Effective electron mass and band gap of selected crystals that contain indium

Below are 7 crystals that contain indium with their effective electron mass and band gap. The values come from RPBE calculations in Quantum ESPRESSO. Before these calculations, the structures were relaxed with PBEsol.

| crystal | structure | electron mass (mₑ) | band gap (eV) |
|---|---|---|---|
| ScAlInN3 | Cm | 0.32 | 2.12 |
| MgAlInO4 | R3m | 0.32 | 2.83 |
| InP | zinc blende | 0.06 | 0.77 |
| In2PBr | Pmn2_1 | 0.38 | 0.97 |
| Y2ScInN4 | C2/m | 0.38 | 1.01 |
| Sc2GaInO6 | R3 | 0.51 | 3.99 |
| ScInO3 | R-3 | 0.47 | 3.48 |

On the whole, the band gap is larger where the effective electron mass is larger. The tendency does not hold for In2PBr and ScAlInN3. Although In2PBr has the larger effective electron mass of the two (0.38 mₑ, 0.32 mₑ), its band gap of 0.97 eV is smaller than the 2.12 eV of ScAlInN3.

Crystals that contain scandium (4 of them) have an average effective electron mass of 0.42 mₑ, and the others one of 0.25 mₑ. The effective electron mass ranges from 0.06 mₑ for InP to 0.51 mₑ for Sc2GaInO6.